Young's modulus and density of crystals of space group C2/m

This table covers 9 crystals of space group C2/m and gives Young's modulus and density for each. The values come from PET-MAD-S 1.6 calculations run in UPET 0.3.1.

```
crystal,Young's modulus (GPa),density (g/cm³)
Na6LiAuS4,38.7,2.86
Zr2TiSnS8,69.3,3.65
Cd2P2O7,117.7,4.83
LaPb2PS6,33.4,5.36
LiAg3Br4,32.5,5.76
Ti2NbVN4,362.2,6.38
Nb3Mo4,168.6,9.42
Hf4Ta2NbC7,403.9,12.58
Hf3C2N,406.2,12.99
```

No crystal in the table exceeds Hf3C2N in density, at 12.99 g/cm³. None falls below Na6LiAuS4, at 2.86 g/cm³. Sort the rows by Young's modulus, and the density mostly rises along with it. Zr2TiSnS8 breaks the tendency. With 69.3 GPa, its Young's modulus is higher than the 32.5 GPa of LiAg3Br4. Its density of 3.65 g/cm³ is lower than the 5.76 g/cm³ of LiAg3Br4.